The table holds 16 crystals of space group P4/mmm that contain carbon. It lists their formation energy, shear modulus and elastic constant C44. UPET 0.3.1 was used to compute these with PET-MAD-S 1.6.

| crystal | formation energy (eV/atom) | shear modulus (GPa) | C44 (GPa) |
|---|---|---|---|
| Hf3TiC4 | -1.074 | 176.6 | 161 |
| HfTiC2 | -1.039 | 176.6 | 160 |
| ZrNbC2 | -0.855 | 169.4 | 140 |
| ZrHfCN | -1.568 | 160.0 | 139 |
| Sc2CN | -1.251 | 120.7 | 136 |
| TiNbCN | -1.273 | 163.0 | 126 |
| ZrVCN | -0.995 | 149.7 | 125 |
| TiVCN | -1.242 | 148.7 | 111 |
| HfWC2 | -0.456 | 151.8 | 110 |
| VMoC2 | -0.231 | 141.0 | 108 |
| ZrMoC2 | -0.423 | 124.8 | 103 |
| In2CN | 0.757 | 82.6 | 102 |
| Ta3NbC4 | -0.724 | 135.3 | 85 |
| TaMoC2 | -0.310 | 120.6 | 76 |
| Lu6ZnSnC2 | -0.647 | 69.7 | 65 |
| TaRuCN | -0.170 | 67.6 | 26 |

The elastic constant C44 ranges from 26 GPa to 161 GPa. The low end is TaRuCN. The high end is Hf3TiC4. Crystals with a higher shear modulus mostly have a higher elastic constant C44 as well. This is a tendency, not a strict rule.

HfWC2 and Sc2CN go against this tendency. HfWC2 has the higher shear modulus, 151.8 GPa against 120.7 GPa. Yet its elastic constant C44 is lower, 110 GPa against 136 GPa. Compare Sc2CN with TaMoC2. Their shear moduli are close, 120.7 GPa and 120.6 GPa. Their elastic constants C44 are not, 136 GPa and 76 GPa. The 3 crystals that contain tantalum have a mean elastic constant C44 of 62 GPa. The remaining crystals average 122 GPa.